### Results for crystals of space group I4/mmm that contain selenium: mean nearest-neighbour distances

Calculations with rev-vdW-DF2 in Quantum ESPRESSO gave the mean nearest-neighbour distances listed here for 7 crystals of space group I4/mmm that contain selenium. The mean atomic mass came from the formula, not from the calculations.

```json
[
  {"crystal": "PbSe", "mean nearest-neighbour distance (Å)": 3.076, "mean atomic mass (u)": 143.1},
  {"crystal": "SnSe", "mean nearest-neighbour distance (Å)": 3.002, "mean atomic mass (u)": 98.8},
  {"crystal": "GePb3Se4", "mean nearest-neighbour distance (Å)": 2.955, "mean atomic mass (u)": 126.3},
  {"crystal": "InSe", "mean nearest-neighbour distance (Å)": 2.680, "mean atomic mass (u)": 96.9},
  {"crystal": "Ti2Se2C", "mean nearest-neighbour distance (Å)": 2.292, "mean atomic mass (u)": 53.1},
  {"crystal": "Ge3PbSe4", "mean nearest-neighbour distance (Å)": 2.831, "mean atomic mass (u)": 92.6},
  {"crystal": "GeSe", "mean nearest-neighbour distance (Å)": 2.801, "mean atomic mass (u)": 75.8}
]
```

At the top of the range in mean nearest-neighbour distance stood PbSe with 3.076 Å, and at the bottom Ti2Se2C with 2.292 Å. As a tendency, crystals with a higher mean atomic mass also showed a larger mean nearest-neighbour distance. This did not hold for GePb3Se4 and SnSe. GePb3Se4 had a higher mean atomic mass (126.3 u, against 98.8 u for SnSe), and yet its mean nearest-neighbour distance was smaller: 2.955 Å against 3.002 Å. The series GeSe 2.801 Å, SnSe 3.002 Å, PbSe 3.076 Å differed in one element only, taken down a group, and the mean nearest-neighbour distance rose throughout.